The table lists 11 crystals of space group Pm-3m that contain bismuth. For each, it gives the density and lattice parameter a. The values were calculated with PBE in VASP 6.6.1.

\begin{tabular}{lrr}
\hline
crystal & density (g/cm³) & a (Å) \\
\hline
BiO4 & 6.22 & 4.18 \\
Al3BiO & 5.59 & 4.49 \\
Ge3BiH4 & 6.78 & 4.73 \\
PrBi3H & 9.96 & 5.04 \\
Hf3PtBi & 11.82 & 5.09 \\
CaCr3Bi & 4.45 & 5.33 \\
BiCl3O & 3.51 & 5.39 \\
Bi2Te3 & 6.61 & 5.85 \\
NaHf3NbBi3 & 10.10 & 5.95 \\
Pb3Bi2 & 7.78 & 6.05 \\
Sr4Bi & 3.22 & 6.61 \\
\hline
\end{tabular}

The largest lattice parameter a belonged to Sr4Bi. It came to 6.61 Å. The smallest belonged to BiO4, at 4.18 Å. Density and lattice parameter a showed no clear relation in this table.

With PBE, volumes tend to be a little too large. So densities tend to be a little too low.